**Maximum atomic spin moment and Fermi velocity in crystals of space group P3m1**

What follows is a table of maximum atomic spin moment and Fermi velocity for 11 crystals of space group P3m1, all of it calculated with LDA in GPAW. The atomic positions and cells had been relaxed with PBEsol before I ran these calculations.

| crystal | max. spin moment of an atom (μB) | mean Fermi velocity (×10⁵ m/s) |
|---|---|---|
| NiAg | 0.531 | 2.4 |
| NiPtRh2 | 0.423 | 2.6 |
| Fe2NiPt | 2.615 | 2.7 |
| FeNiMo | 2.033 | 2.8 |
| Fe2PdPt | 2.723 | 2.9 |
| CoNiMo | 0.601 | 2.9 |
| CoNiRu2 | 1.283 | 3.0 |
| CoNiPt2 | 1.879 | 3.2 |
| CoNiCu2 | 1.544 | 3.2 |
| CoNiPt | 1.774 | 3.2 |
| Co2NiPt | 1.723 | 3.5 |

Of all the crystals in the table, Fe2PdPt has the largest maximum atomic spin moment, 2.723 μB. The smallest maximum atomic spin moment, 0.423 μB, belongs to NiPtRh2. There is no obvious pattern connecting the maximum atomic spin moment with the Fermi velocity in this set.